**Computed volume per atom, lattice parameter b and lattice parameter c for a set of crystals of space group Pbca that contain antimony**

We calculated the volume per atom, lattice parameter b and lattice parameter c of 7 crystals of space group Pbca that contain antimony with PBE as implemented in VASP 6.6.1, and the values are collected in the table. Unlike the other columns, the mean atomic mass was derived from the chemical formula rather than from the calculations.

```
crystal  mean atomic mass (u)  volume per atom (Å³)  b (Å)   c (Å)
CoSiSb                     70                 17.00  6.332  11.300
NiSnSb                    100                 20.74  6.663  11.435
ZnSb                       94                 25.22  7.818   8.216
NiSiSb                     70                 17.20  6.214  10.828
VIrSb                     122                 18.05  7.254   9.435
CoGeSb                     84                 17.91  6.290  11.250
CdSb                      117                 30.26  8.422   8.721
```

The lattice parameter b was largest for CdSb (8.422 Å) and smallest for NiSiSb (6.214 Å). The volume per atom tended to be larger where the lattice parameter b was larger, with some exceptions. The trend was broken by CoSiSb and NiSiSb: although the lattice parameter b was larger for CoSiSb (6.332 Å) than for NiSiSb (6.214 Å), the volume per atom of CoSiSb was smaller, at 17.00 Å³ against 17.20 Å³.